Computed bulk modulus, formation energy, Young's modulus and volume per atom for a set of crystals that contain zinc

For 14 crystals that contain zinc, the bulk modulus, formation energy, Young's modulus and volume per atom were calculated with PET-OMat-S+D3(BJ) using UPET, and the results are collected in the following table.

```json
[
  {"crystal": "MgZnIn2Si2N6", "structure": "P1", "bulk modulus (GPa)": 161.2, "formation energy (eV/atom)": -0.753, "Young's modulus (GPa)": 218, "volume per atom (Å³)": 11.994},
  {"crystal": "Zn2BeS3", "structure": "P3m1", "bulk modulus (GPa)": 81.6, "formation energy (eV/atom)": -0.921, "Young's modulus (GPa)": 100, "volume per atom (Å³)": 17.590},
  {"crystal": "ZnCu2GeSe4", "structure": "I-4", "bulk modulus (GPa)": 66.4, "formation energy (eV/atom)": -0.309, "Young's modulus (GPa)": 72, "volume per atom (Å³)": 21.605},
  {"crystal": "Zn3HgSeS3", "structure": "Pm", "bulk modulus (GPa)": 65.6, "formation energy (eV/atom)": -0.628, "Young's modulus (GPa)": 66, "volume per atom (Å³)": 21.706},
  {"crystal": "Zn2PBr", "structure": "R3m", "bulk modulus (GPa)": 35.6, "formation energy (eV/atom)": -0.424, "Young's modulus (GPa)": 37, "volume per atom (Å³)": 23.323},
  {"crystal": "Y4MgZnS8", "structure": "F-43m", "bulk modulus (GPa)": 68.0, "formation energy (eV/atom)": -1.914, "Young's modulus (GPa)": 67, "volume per atom (Å³)": 23.573},
  {"crystal": "Zn4TeSe3", "structure": "P-43m", "bulk modulus (GPa)": 58.1, "formation energy (eV/atom)": -0.573, "Young's modulus (GPa)": 68, "volume per atom (Å³)": 24.030},
  {"crystal": "Zn3HgSe4", "structure": "Pm", "bulk modulus (GPa)": 57.9, "formation energy (eV/atom)": -0.513, "Young's modulus (GPa)": 58, "volume per atom (Å³)": 24.255},
  {"crystal": "ZnCd3Se3S", "structure": "Amm2", "bulk modulus (GPa)": 53.4, "formation energy (eV/atom)": -0.584, "Young's modulus (GPa)": 46, "volume per atom (Å³)": 26.202},
  {"crystal": "Zn2BeHgTe4", "structure": "I-42m", "bulk modulus (GPa)": 49.4, "formation energy (eV/atom)": -0.265, "Young's modulus (GPa)": 57, "volume per atom (Å³)": 28.028},
  {"crystal": "Zn3Cd3Te5S", "structure": "P3m1", "bulk modulus (GPa)": 45.8, "formation energy (eV/atom)": -0.401, "Young's modulus (GPa)": 45, "volume per atom (Å³)": 29.763},
  {"crystal": "MgZn2Cd2Te5", "structure": "R3m", "bulk modulus (GPa)": 42.2, "formation energy (eV/atom)": -0.439, "Young's modulus (GPa)": 39, "volume per atom (Å³)": 31.714},
  {"crystal": "ZnHg2Te3", "structure": "I-4m2", "bulk modulus (GPa)": 42.0, "formation energy (eV/atom)": -0.175, "Young's modulus (GPa)": 40, "volume per atom (Å³)": 32.709},
  {"crystal": "CsZnSb", "structure": "P-6m2", "bulk modulus (GPa)": 25.0, "formation energy (eV/atom)": -0.317, "Young's modulus (GPa)": 43, "volume per atom (Å³)": 35.806}
]
```

In these crystals, a higher formation energy generally goes along with a lower bulk modulus. Comparing ZnCu2GeSe4 with ZnCd3Se3S shows a departure from the tendency: ZnCu2GeSe4 has the higher formation energy (−0.309 eV/atom versus −0.584 eV/atom) but the higher bulk modulus (66.4 GPa versus 53.4 GPa). Of the crystals listed, ZnHg2Te3 has the highest formation energy (−0.175 eV/atom), while the lowest formation energy belongs to Y4MgZnS8 (−1.914 eV/atom).